### Films with (11-20) faces, computed ionisation energy, electron affinity and band gap

Calculated ionisation energy, electron affinity and band gap for 12 films with (11-20) faces follow. Method: LDA, program: CP2K 2026.2. All structures were relaxed with PBEsol before these calculations.

```json
[
  {"crystal": "YAlO3(11-20)", "crystal structure": "R-3c", "film": "5.3 Å", "ionisation energy (eV)": 6.70, "electron affinity (eV)": 2.7, "band gap (eV)": 4.0},
  {"crystal": "In3AsP2(11-20)", "crystal structure": "P3m1", "film": "6.3 Å", "ionisation energy (eV)": 5.26, "electron affinity (eV)": 4.8, "band gap (eV)": 0.5},
  {"crystal": "AlIn4Sb2P3(11-20)", "crystal structure": "R3m", "film": "8.6 Å", "ionisation energy (eV)": 5.14, "electron affinity (eV)": 4.1, "band gap (eV)": 1.0},
  {"crystal": "Zn3Cd2Se2S3(11-20)", "crystal structure": "R3m", "film": "4.0 Å", "ionisation energy (eV)": 6.11, "electron affinity (eV)": 3.6, "band gap (eV)": 2.5},
  {"crystal": "Ga3AlN4(11-20)", "crystal structure": "P3m1", "film": "6.3 Å", "ionisation energy (eV)": 6.21, "electron affinity (eV)": 4.2, "band gap (eV)": 2.0},
  {"crystal": "SiGeSn2(11-20)", "crystal structure": "R3m", "film": "4.3 Å, H-capped", "ionisation energy (eV)": 4.91, "electron affinity (eV)": 3.1, "band gap (eV)": 1.8},
  {"crystal": "Si2Ge3Sn(11-20)", "crystal structure": "P3m1", "film": "6.1 Å, H-capped", "ionisation energy (eV)": 4.58, "electron affinity (eV)": 3.1, "band gap (eV)": 1.4},
  {"crystal": "AlGa3As3P(11-20)", "crystal structure": "R3m", "film": "6.0 Å", "ionisation energy (eV)": 5.26, "electron affinity (eV)": 5.0, "band gap (eV)": 0.2},
  {"crystal": "AlGa2InSb4(11-20)", "crystal structure": "P3m1", "film": "11.0 Å", "ionisation energy (eV)": 4.90, "electron affinity (eV)": 4.1, "band gap (eV)": 0.9},
  {"crystal": "AlIn2Sb2As(11-20)", "crystal structure": "P3m1", "film": "4.4 Å", "ionisation energy (eV)": 5.18, "electron affinity (eV)": 3.8, "band gap (eV)": 1.3},
  {"crystal": "ScGaN2(11-20)", "crystal structure": "R-3m", "film": "6.2 Å", "ionisation energy (eV)": 4.41, "electron affinity (eV)": 3.3, "band gap (eV)": 1.1},
  {"crystal": "InSb(11-20)", "crystal structure": "wurtzite", "film": "6.9 Å", "ionisation energy (eV)": 5.07, "electron affinity (eV)": 4.4, "band gap (eV)": 0.6}
]
```

Band gap is largest for YAlO3(11-20), at 4.0 eV, and smallest for AlGa3As3P(11-20), at 0.2 eV. Band gap and electron affinity tend to move in opposite directions: where band gap is larger, electron affinity is usually smaller. An exception: Ga3AlN4(11-20) has a larger band gap than ScGaN2(11-20) (2.0 eV, 1.1 eV), while its electron affinity of 4.2 eV is larger than the 3.3 eV of ScGaN2(11-20). For the 3 crystals that contain phosphorus, the mean band gap comes to 0.6 eV. The other crystals give 1.7 eV.